We calculate the minimum direct gaps of 17 crystals that contain hydrogen with PBEsol, using VASP, and collect the results in the table below. We take the crystal structures as relaxed with PBE and do not relax them again. The formula fixes the mean atomic mass, so this column is not a calculated result.

\begin{tabular}{lrr}
\hline
crystal & mean atomic mass (u) & minimum direct gap (eV) \\
\hline
BaTiTe2H2 (Pmm2) & 74 & 0.3 \\
CsH (CsCl type) & 67 & 2.6 \\
SrGaGeH (P3m1) & 58 & 0.3 \\
BaTiH2Se2 (Pmm2) & 58 & 0.6 \\
LiTa2HO6 (R3) & 47 & 3.6 \\
CaGaGeH (P3m1) & 46 & 0.7 \\
NbBiH2O6 (R-3) & 40 & 1.2 \\
AlPbH2O2F3 (P-1) & 36 & 4.6 \\
RbHO (P2\_1/m) & 34 & 2.9 \\
SrH2 (fluorite) & 30 & 2.7 \\
Ga2P3H3O9 (P6\_3/m) & 22 & 5.1 \\
SrCaH4 (Pmn2\_1) & 22 & 3.6 \\
CaHF (half-Heusler) & 20 & 4.9 \\
Sc2P3H3O9 (P6\_3/m) & 19 & 4.7 \\
Na3HF2 (C2/m) & 18 & 4.1 \\
RbLi2H3 (P-3m1) & 17 & 2.2 \\
AlHO2 (Pnma) & 15 & 5.5 \\
\hline
\end{tabular}

Averaging over the 3 crystals that contain fluorine, we obtain a minimum direct gap of 4.5 eV. The remaining crystals average 2.6 eV. In most cases a larger minimum direct gap comes with a lower mean atomic mass. A case that does not fit is the comparison of AlPbH2O2F3 (minimum direct gap 4.6 eV, mean atomic mass 36 u) with RbLi2H3 (minimum direct gap 2.2 eV, mean atomic mass 17 u), where the larger minimum direct gap is accompanied by a higher mean atomic mass.